**Sheets that contain antimony: mean nearest-neighbour distance, band gap and layer spacing**

For 14 sheets that contain antimony, the mean nearest-neighbour distance, band gap and layer spacing were calculated with LDA using SIESTA, and the results are collected in the table below.

| crystal | form | mean nearest-neighbour distance (Å) | band gap (eV) | layer spacing (Å) |
|---|---|---|---|---|
| InSb3Te6 | 2 layers | 2.98 | 0.20 | 9.8568 |
| TaSbSe4 | 3 layers | 2.60 | 0.00 | 6.1017 |
| BiSbS3 | 3 layers | 2.74 | 0.32 | 8.8346 |
| SnBiSbTe4 | turned 180°, Te over Bi | 3.06 | 0.47 | 13.8590 |
| SnSb2Te4 | 2 layers | 3.04 | 0.33 | 13.5667 |
| Bi2Sb2Te5Se | 2 layers | 3.03 | 0.37 | 9.9317 |
| ScSbTe3 | turned 180°, Te over Te | 2.90 | 0.18 | 10.7991 |
| Sb4Te5Se | 2 layers | 3.00 | 0.31 | 9.8933 |
| SnBiSbS4 | turned 180°, S over S | 2.76 | 0.49 | 13.3309 |
| Sb2Te2Se | 3 layers | 2.96 | 0.35 | 9.6421 |
| BiSbTe2Se | 2 layers | 2.96 | 0.43 | 9.7317 |
| ScSbTe2S | 2 layers | 2.81 | 0.00 | 9.6303 |
| BiSbTeSe2 | 2 layers | 2.90 | 0.56 | 9.4603 |
| ScSbTeSe2 | 2 layers | 2.78 | 0.00 | 9.5669 |

The mean nearest-neighbour distance and the layer spacing broadly rise together: entries whose mean nearest-neighbour distance is larger mostly have a layer spacing that is larger too. Sb2Te2Se and SnBiSbS4 illustrate an exception: the mean nearest-neighbour distance of Sb2Te2Se (2.96 Å) is larger than that of SnBiSbS4 (2.76 Å), but the layer spacing of Sb2Te2Se (9.6421 Å) is smaller than that of SnBiSbS4 (13.3309 Å). Comparing SnSb2Te4 with Bi2Sb2Te5Se shows that similar mean nearest-neighbour distances (3.04 Å, 3.03 Å) can coexist with quite different layer spacings (13.5667 Å, 9.9317 Å). The largest layer spacing in the table belongs to SnBiSbTe4 (13.8590 Å). The smallest layer spacing belongs to TaSbSe4 (6.1017 Å).